### Formation energy, lattice parameter a and band gap across crystals of space group P3 that contain oxygen

Each row is one of 9 crystals of space group P3 that contain oxygen, with its formation energy, lattice parameter a and band gap as calculated with LDA in VASP 6.6.1.

```
crystal,formation energy (eV/atom),a (Å),band gap (eV)
Si3GeO8,-2.79,5.0341,4.5
TiSi3O8,-3.14,5.2061,4.3
Si3SnO8,-2.72,5.1466,3.4
CsRb3WSeO6,-1.85,6.3896,2.3
Rb4WSeO6,-1.85,6.3194,2.3
Cs4WSeO6,-1.87,6.5660,2.2
Cs4WSO6,-2.01,6.4776,2.2
Cs3RbWSeO6,-1.87,6.4781,2.2
Cs2Rb2WSeO6,-1.86,6.4043,2.1
```

Broadly, crystals with a larger band gap have a smaller lattice parameter a, though not every pair follows this. Not every pair fits. With 2.2 eV, Cs4WSeO6 has a larger band gap than Cs2Rb2WSeO6 (2.1 eV), and still its lattice parameter a of 6.5660 Å is larger than that of Cs2Rb2WSeO6, 6.4043 Å.